Results for single layers that contain sulfur: band gap and energy above the bulk

The table below collects the band gap and energy above the bulk of 7 single layers that contain sulfur, all of which were calculated with r2SCAN+D3(BJ) in GPAW.

| crystal | band gap (eV) | energy above the bulk (J/m²) |
|---|---|---|
| HfSn2SeS5 | 1.094 | 0.283 |
| W2SnSe2S4 | 0.617 | 0.402 |
| GeSn2Se5S | 0.798 | 0.302 |
| TiSeS | 0.000 | 0.415 |
| HfPtS4 | 1.107 | 0.343 |
| TaMoS4 | 0.000 | 0.464 |
| ReWMo2S8 | 0.000 | 0.439 |

The 3 crystals that contain tin have a mean band gap of 0.836 eV, while the remaining ones have a mean of 0.277 eV. Broadly speaking, the band gap falls as the energy above the bulk rises in this set, so that crystals with a higher energy above the bulk mostly show a smaller band gap. HfPtS4 runs against this tendency: its energy above the bulk of 0.343 J/m² is higher than that of HfSn2SeS5 (0.283 J/m²), yet its band gap, 1.107 eV, is larger than the 1.094 eV found for HfSn2SeS5.